For 6 point defects in crystals that contain indium, the maximum gap near the Fermi level and defect formation energy were calculated with PBE+D3(BJ) in SIESTA, and the table gathers the results.

```
crystal,crystal structure,defect,max. gap near the Fermi level (eV),defect formation energy (eV)
In2SeS,P3m1,"S-on-Se antisite (site 2 of 2), cell of 32 atoms",0.54,-0.29
Ga2In2Se3S,P3m1,"Se vacancy (site 3 of 3), cell of 31 atoms",0.25,3.03
GaInTe2,P-6m2,"In vacancy, cell of 31 atoms",0.31,1.84
GaInAsP,R3m,"Ga vacancy, cell of 27 atoms",0.38,2.33
GaInS2,P6_3mc,"Ga-on-In antisite, +1.5% biaxial strain in the (0001) plane, cell of 32 atoms",0.79,-0.32
Ga2In2TeSe3,P3m1,"In vacancy (next to 1 Ga and 3 Te), cell of 31 atoms",0.29,1.05
```

A higher defect formation energy generally goes with a smaller maximum gap near the Fermi level here, although individual crystals may not follow it. The Ga vacancy in GaInAsP and the In vacancy in Ga2In2TeSe3 do not fit the pattern. The defect formation energy of the Ga vacancy in GaInAsP, 2.33 eV, is higher than that of the In vacancy in Ga2In2TeSe3, 1.05 eV, but its maximum gap near the Fermi level is larger: 0.38 eV versus 0.29 eV. No other crystal in the table reaches the maximum gap near the Fermi level of the Ga-on-In antisite in GaInS2, 0.79 eV, and none falls below that of the Se vacancy in Ga2In2Se3S, 0.25 eV. Splitting the table helps: the 3 entries that contain sulfur average 0.53 eV in maximum gap near the Fermi level, the remaining ones 0.33 eV.